### Computed band gaps: crystals that contain scandium

The table lists the band gaps of 8 crystals that contain scandium, as calculated with WC in FLEUR MaX-R8.1. Prior to these calculations, the structures were relaxed with r2SCAN. Mean atomic masses are taken from the formulas and are not results of the calculations.

| crystal | structure | mean atomic mass (u) | band gap (eV) |
|---|---|---|---|
| ScH2 | fluorite | 15.66 | 0.0 |
| Sc2InN3 | I4/mmm | 41.13 | 0.5 |
| Sc3In2N5 | C2/m | 43.45 | 1.4 |
| Sc3C2I | P-3m1 | 47.63 | 0.3 |
| Sc2AsP | P4/mmm | 48.95 | 0.0 |
| ScBiO3 | R-3c | 60.39 | 2.0 |
| ScAg | CsCl type | 76.41 | 0.0 |
| LiScAuSn | F-43m | 91.89 | 0.0 |

Between band gap and mean atomic mass, no clear connection can be made out for these crystals.